## Results for crystals that contain titanium: net spin moment per atom, density and mean nearest-neighbour distance

Each of the 16 crystals that contain titanium below was calculated with LDA in GPAW 26.7.0, and the table gives the resulting net spin moment per atom, density and mean nearest-neighbour distance.

| crystal | structure | net moment per atom (μB) | density (g/cm³) | mean nearest-neighbour distance (Å) |
|---|---|---|---|---|
| Ti2MnAl2FePt2 | P-4m2 | 0.11 | 10.3 | 2.570 |
| TiCrPb2O6 | P4/mmm | 0.20 | 9.0 | 2.060 |
| TiIn3N4 | Pm-3m | 0.07 | 8.0 | 2.263 |
| TiCo | CsCl type | 0.00 | 7.2 | 2.515 |
| TiCrCN | P4/mmm | 0.40 | 5.9 | 2.029 |
| Sr2TiMnO6 | Fm-3m | 0.30 | 5.7 | 2.035 |
| TiN | WC type | 0.00 | 5.5 | 2.114 |
| Sr2TiMnSe6 | Fm-3m | 0.31 | 5.5 | 2.597 |
| Ti2Cr2SiC3 | P3m1 | 0.03 | 5.5 | 2.087 |
| HfTi2VO8 | P2 | 0.08 | 5.4 | 1.905 |
| CsTiF3 | cubic perovskite | 0.40 | 5.4 | 2.268 |
| NaTiSe2 | R-3m | 0.00 | 4.9 | 2.639 |
| TiBrCl | P4/nmm | 0.67 | 4.5 | 2.686 |
| Sr2TiMnS6 | Fm-3m | 0.28 | 4.0 | 2.455 |
| TiSi2 | fluorite | 0.00 | 3.5 | 2.527 |
| NaTiSeS | Pmm2 | 0.22 | 3.1 | 2.425 |

For Sr2TiMnO6 0.30 μB, Sr2TiMnS6 0.28 μB, Sr2TiMnSe6 0.31 μB, where one element moves down its group, the net spin moment per atom does not follow a single direction. In this table the net spin moment per atom and the density show no clear relation.